# Calculated outward shift of the neighbours, density of states near the Fermi level, maximum shift of a host atom and defect formation energy of point defects in crystals that contain cobalt

For 13 point defects in crystals that contain cobalt, the table gives the outward shift of the neighbours, density of states near the Fermi level, maximum shift of a host atom and defect formation energy as calculated with PBE in VASP 6.6.1.

```
crystal	crystal structure	defect	mean outward shift of neighbours (Å)	DOS within 0.4 eV of the Fermi level (states/eV per atom)	max. shift of a host atom (Å)	defect formation energy (eV)
Co3NiSi8	Cmmm	Si-on-Co antisite (site 1 of 2), cell of 24 atoms	0.128	0.269	0.1	3.032
CoNi3Si8	I4/mmm	Ni-on-Si antisite, cell of 24 atoms	0.144	0.308	0.2	0.193
Al12CoRu	Amm2	Al vacancy (next to 10 Al and 1 Ru), cell of 27 atoms	-0.104	0.308	0.3	0.114
Co2NiSi6	P-3m1	Co-on-Si antisite (next to 4 Co), cell of 36 atoms	-0.003	0.338	0.0	1.235
YGa5Co	P4/mmm	Y vacancy, cell of 27 atoms	-0.134	0.381	0.2	2.751
CoNiSi2As2	R3m	As vacancy (next to 3 Co, 1 Ni and 6 Si), cell of 23 atoms	-0.054	0.491	0.2	1.105
Al3CoNi2	Cmmm	Al vacancy (next to 2 Co and 6 Ni), cell of 23 atoms	-0.017	0.597	0.0	2.630
CoSn2	I4/mcm	Co vacancy, cell of 23 atoms	0.006	0.609	0.0	0.308
Ti2Al3Co3	P-4m2	Ti vacancy (next to 8 Al and 4 Co), cell of 31 atoms	-0.065	0.910	0.3	1.085
Fe3Co2Ni	Cmmm	Co vacancy, cell of 23 atoms	-0.038	0.919	0.2	1.440
TiCo6Mo	P-6m2	Ti-on-Co antisite (site 2 of 2), cell of 24 atoms	0.048	1.047	0.1	0.254
CoRh	R-3m	Co vacancy, cell of 31 atoms	-0.007	1.462	0.0	1.811
TiNbCo4	F-43m	Ti vacancy, cell of 23 atoms	-0.042	1.485	0.3	2.660
```

In the table, the highest density of states near the Fermi level belongs to the Ti vacancy in TiNbCo4 (1.485 states/eV per atom) and the lowest density of states near the Fermi level to the Si-on-Co antisite in Co3NiSi8 (0.269 states/eV per atom). No clear relation between density of states near the Fermi level and outward shift of the neighbours emerges from the table. Averaged over the 3 crystals that contain titanium, the density of states near the Fermi level is 1.147 states/eV per atom, against 0.568 states/eV per atom for the rest.

Energies are for neutral defects whose atoms are exchanged with the pure elements.